## Films with (100) faces: surface energy and mean nearest-neighbour distance

Computed with SevenNet-0 (SevenNet): surface energy and mean nearest-neighbour distance for 12 films with (100) faces.

```
crystal         crystal structure    film  surface energy (J/m²)  mean nearest-neighbour distance (Å)
NaBiSeS(100)               Pmn2_1   4.2 Å                  0.224                               2.7580
MgZnF4(100)               P-42_1m   4.7 Å                  0.553                               1.9571
AlGaO3(100)                  C2/m   5.8 Å                  0.565                               1.8550
Y2BiO2(100)                I4/mmm   7.8 Å                  0.728                               2.3652
CoNi2Si6(100)                Immm   5.6 Å                  0.962                               2.2854
SiGeO4(100)                  Cmmm   9.2 Å                  1.142                               1.7857
Al2NiPt(100)               Pmn2_1   4.1 Å                  1.654                               2.4754
ZrNiRuSi2(100)              I-4m2   3.8 Å                  1.708                               2.4011
WP(100)                      Pnma   5.8 Å                  1.870                               2.4212
Ti2N(100)                  rutile  12.4 Å                  2.473                               2.0784
Ti6CN5(100)                  C2/m  13.6 Å                  2.632                               2.0660
HfSi4C5(100)                  I-4  14.1 Å                  3.370                               1.8945
```

NaBiSeS(100) tops the table in mean nearest-neighbour distance with 2.7580 Å, while SiGeO4(100) sits at the bottom with 1.7857 Å. The surface energy says little about the mean nearest-neighbour distance here.